Below are 8 crystals with the wurtzite structure with their minimum direct gaps, as calculated in Quantum ESPRESSO with PBE+D3(BJ). All geometries were relaxed with PBE beforehand. The mean atomic mass column is taken from the formula rather than from the calculations.

| crystal | minimum direct gap (eV) | mean atomic mass (u) |
|---|---|---|
| CdTe | 0.6 | 120.00 |
| GaN | 1.7 | 41.87 |
| ZnS | 2.1 | 48.72 |
| MgTe | 2.4 | 75.95 |
| MgO | 3.4 | 20.15 |
| SiC | 4.0 | 20.05 |
| AlN | 4.1 | 20.49 |
| LiCl | 5.9 | 21.20 |

There is a rough trend that the mean atomic mass is lower where the minimum direct gap is larger. MgTe and GaN go the other way. Although the minimum direct gap of MgTe (2.4 eV) is larger than that of GaN (1.7 eV), the mean atomic mass of MgTe (75.95 u) is higher than that of GaN (41.87 u).

The same happens with LiCl and MgO. Of the two, LiCl has the larger minimum direct gap (5.9 eV vs. 3.4 eV), while its mean atomic mass (21.20 u) is higher than that of MgO (20.15 u). Of all crystals in the table, LiCl has the largest minimum direct gap (5.9 eV) and CdTe the smallest minimum direct gap (0.6 eV).